## Calculated minimum optical phonon frequency, mean nearest-neighbour distance and maximum zone-centre phonon frequency without LO shift for crystals that contain oxygen

Below are minimum optical phonon frequency, mean nearest-neighbour distance and maximum zone-centre phonon frequency without LO shift of 17 crystals that contain oxygen. None of the values is measured. They were computed in MACE with MACE-MPA-0. The formula determines the mean atomic mass. No calculation was involved.

```
crystal      structure  mean atomic mass (u)  min. optical phonon at Γ (cm⁻¹)  mean nearest-neighbour distance (Å)  max. phonon at Γ, no LO shift (cm⁻¹)
Cs2Zn3N2O       P6/mmm                    63                             -113                                2.445                                751.86
CsScSO            Pmm2                    56                               59                                2.385                                372.34
La2ZrPbO6       P4/mmm                    67                             -242                                2.250                                720.07
Ba2NbCoO6       P4/mmm                    52                             -129                                2.172                                573.40
ZrHf4Pb5O15       Cmm2                    83                              -60                                2.151                                730.24
La2LuScO6           Pm                    59                               78                                2.143                                569.03
Zn6GeO7           C2/m                    41                             -163                                2.136                                469.94
Y2ZnO4             R3m                    44                               80                                2.124                                576.09
ZrRu2PbO6       P4/mmm                    60                             -228                                2.110                                772.22
Nd2TiAlO6       P4/mmm                    46                               11                                2.061                                661.64
NaGaO2        P6_3/mmc                    31                             -128                                2.060                                643.91
Ti2GeO6             C2                    29                               74                                1.787                                882.29
AuSbP2O7            C2                    45                              -30                                1.676                               1066.62
AgSiBO4            I-4                    30                               95                                1.643                               1014.74
Si2SnCO8            C2                    26                              103                                1.567                               1107.69
ScBO3             R-3c                    21                              172                                1.539                               1177.57
CsAsH2O4        P2_1/m                    34                             -498                                1.508                               2864.66
```

Sorting by mean atomic mass roughly sorts by mean nearest-neighbour distance too. The crystals with a higher mean atomic mass mostly show a larger mean nearest-neighbour distance. Not every pair fits. For ZrHf4Pb5O15, the mean atomic mass is 83 u, higher than the 56 u of CsScSO. Its mean nearest-neighbour distance of 2.151 Å is smaller than the 2.385 Å of CsScSO. The mean nearest-neighbour distance spans from 1.508 Å for CsAsH2O4 to 2.445 Å for Cs2Zn3N2O. A negative frequency in this table stands for an imaginary frequency. An imaginary frequency means the structure is not stable in this form.